For 13 crystals of three elements, we calculated the elastic constant C44 and mean nearest-neighbour distance with GFN1-xTB, using tblite 0.8.0. The results are collected in the table below.

```
crystal    structure  C44 (GPa)  mean nearest-neighbour distance (Å)
B2AsN          P-4m2      185.2                                 1.79
Si5PbN8          I-4       97.0                                 1.79
Si5SnC6         P3m1       96.8                                 1.93
Si5SnC6         P31m       94.2                                 1.93
NbSi5C6         P3m1       72.9                                 1.94
V5CN4           I4/m       70.4                                 2.00
Si9Sn2C           P3       34.6                                 2.25
LiW6Se8          R-3       33.6                                 2.54
ScGa5N6           R3       32.6                                 1.98
Ga2In3P5         R3m       27.0                                 2.49
GaIn2P3         P3m1       26.4                                 2.50
Al4Ga3As7        R3m       25.6                                 2.44
SiGeSn2         P3m1       17.5                                 2.58
```

In general, the mean nearest-neighbour distance is smaller where the elastic constant C44 is higher, with some exceptions. Compared with Al4Ga3As7, LiW6Se8 has a higher elastic constant C44 (33.6 GPa versus 25.6 GPa) but a mean nearest-neighbour distance that is larger (2.54 Å versus 2.44 Å), contrary to the general tendency.